For 7 point defects in crystals that contain silicon, the density of states near the Fermi level and change in volume per atom were calculated with PBEsol, using the unnamed code. The values are collected below.

<table>
<tr><th>crystal</th><th>crystal structure</th><th>defect</th><th>DOS within 0.4 eV of the Fermi level (states/eV per atom)</th><th>change in volume (%)</th></tr>
<tr><td>LaRhSi</td><td>P2_13</td><td>Sn-doped, cell of 24 atoms</td><td>0.48</td><td>2.46</td></tr>
<tr><td>Ca5Si3</td><td>I4/mcm</td><td>Ni-doped, cell of 32 atoms</td><td>0.48</td><td>-0.48</td></tr>
<tr><td>NbPt2Si3</td><td>Pmc2_1</td><td>Zn-doped, cell of 24 atoms</td><td>0.39</td><td>0.56</td></tr>
<tr><td>CoNi2Si6</td><td>Immm</td><td>Cu-doped, cell of 36 atoms</td><td>0.21</td><td>0.13</td></tr>
<tr><td>TiTaSi4</td><td>F222</td><td>In-doped, cell of 36 atoms</td><td>0.27</td><td>1.87</td></tr>
<tr><td>ZrTi3Si8</td><td>Amm2</td><td>Ga-doped, cell of 36 atoms</td><td>0.27</td><td>0.38</td></tr>
<tr><td>TiReSi</td><td>P-62m</td><td>V-doped, cell of 27 atoms</td><td>0.42</td><td>-0.09</td></tr>
</table>

In this table the change in volume per atom and the density of states near the Fermi level show no clear relation.